This table collects calculated values for 8 point defects in crystals that contain gallium. The properties shown are maximum atomic spin moment and maximum gap near the Fermi level, and every value comes from PBEsol calculations in SIESTA. The atomic positions and cell shapes come from an earlier relaxation with r2SCAN.

| crystal | crystal structure | defect | max. spin moment of an atom (μB) | max. gap near the Fermi level (eV) |
|---|---|---|---|---|
| InGaZnO4 | R3m | Sr-doped, cell of 28 atoms | 0.08 | 1.414 |
| GaAl3N4 | Pm | O-doped, cell of 32 atoms | 0.18 | 2.584 |
| LaGaSe2O | Pca2_1 | Ge-doped, cell of 40 atoms | 0.21 | 1.011 |
| GaInS2 | – | In vacancy, sheet, cell of 35 atoms | 0.31 | 1.445 |
| YGa2N3 | P3m1 | Y vacancy, cell of 23 atoms | 0.43 | 0.585 |
| GaN | zinc blende | Au-doped, cell of 32 atoms | 0.54 | 0.866 |
| Sc2GaInO6 | R3 | Sc vacancy (site 2 of 2), cell of 39 atoms | 0.60 | 2.822 |
| Ga2TeS2 | I4_1md | 25% As | 0.79 | 1.322 |

If we compare the maximum gap near the Fermi level with the maximum atomic spin moment, no clear pattern appears. Knowing one of them here does not tell us much about the other.